On the volume per atom and density of crystals of space group I-42d

Calculations with PET-OMat-S+D3(BJ) in UPET gave the volume per atom and density of 10 crystals of space group I-42d, which are collected in the table below. Unlike the other columns, the mean atomic mass was taken from the formula rather than calculated.

```
crystal  volume per atom (Å³)  density (g/cm³)  mean atomic mass (u)
BeSiN2                  8.291              3.3                 16.28
LiAlO2                 10.037              2.7                 16.48
GaCuS2                 18.402              4.5                 49.35
AlCuSe2                21.298              4.8                 62.12
MgSiAs2                23.173              3.6                 50.56
TiS2                   23.412              2.6                 37.33
LiInSe2                25.573              4.5                 69.93
LiAlTe2                28.884              4.2                 72.28
ZnSnSb2                31.356              5.7                106.90
Hg2TeSe                32.264              7.8                151.94
```

Crystals with a higher mean atomic mass tended to have a larger volume per atom as well. This tendency did not hold for AlCuSe2 and TiS2. Although AlCuSe2 had the higher mean atomic mass (62.12 u against 37.33 u), its volume per atom of 21.298 Å³ was smaller than the 23.412 Å³ of TiS2. No crystal in the table exceeded Hg2TeSe in volume per atom (32.264 Å³), and none fell below BeSiN2 (8.291 Å³).